For 6 films that contain zirconium I calculated the density of states near the Fermi level and work function with WC, running the calculations in Quantum ESPRESSO. The table lists the results. I took the crystal structures as relaxed with PBEsol and did not relax them again.

```
crystal         crystal structure                     film  DOS within 0.2 eV of the Fermi level (states/eV per atom)  work function (eV)
ZrN(110)                rock salt                    9.7 Å                                                        0.3                 2.7
ZrTiN2(001)                  Pmmn                   12.4 Å                                                        0.5                 3.0
Zr2CN(11-20)                 R-3m                    9.8 Å                                                        0.4                 3.1
Zr2Hf4Ta9(001)                  –   9 Å, Zr at the surface                                                        1.2                 3.3
ZrHf(11-20)               WC type                    4.8 Å                                                        1.3                 3.4
ZrTiCo(001)                     –  10 Å, Zr at the surface                                                        1.1                 4.0
```

Crystals with a larger work function mostly have a higher density of states near the Fermi level as well. Against this tendency, the density of states near the Fermi level of Zr2CN(11-20) (0.4 states/eV per atom) is lower than that of ZrTiN2(001) (0.5 states/eV per atom), although Zr2CN(11-20) has a larger work function (3.1 eV against 3.0 eV).